## Crystals of space group Amm2: mean nearest-neighbour distance and formation energy

The values of mean nearest-neighbour distance and formation energy in this table are calculated, not measured. They come from PBEsol runs in VASP 6.6.1 for 16 crystals of space group Amm2. Mean atomic masses are taken from the formulas.

```
crystal	mean atomic mass (u)	mean nearest-neighbour distance (Å)	formation energy (eV/atom)
Mg5ZnAl2	30	2.94	0.0106
Ni3PdSi4	49	2.35	-0.5355
ScTaPb2O6	74	2.04	-2.4373
TaAlRu	103	2.60	-0.3302
Cu6SbAsSe8	76	2.39	-0.0935
Mg3CdSeS3	45	2.48	-1.1710
GaIn5N6	61	2.10	0.0385
Cs2CdSnBr5Cl	93	2.95	-1.3838
Na2PdBr3Cl	61	2.54	-1.1608
Mg14VGa	29	3.04	0.0683
GeSnSeS	76	2.67	-0.3040
In4Ag3Au2Sn	130	2.94	-0.0308
Si3Ge3SnC	54	2.23	0.3689
Ga2In3BN6	48	1.95	0.2870
Cs5KS6	75	2.74	-0.9829
CoPd5Si2Ge	80	2.38	-0.5999
```

Knowing the mean atomic mass of a crystal in this table says little about its mean nearest-neighbour distance. The mean nearest-neighbour distance ranges from 1.95 Å for Ga2In3BN6 to 3.04 Å for Mg14VGa. A similar mean atomic mass does not mean a similar mean nearest-neighbour distance. ScTaPb2O6 has 74 u and 2.04 Å, while Cs5KS6 has 75 u and 2.74 Å. Calculations of this kind do not show whether all of these crystals can be made. Some exist only on paper.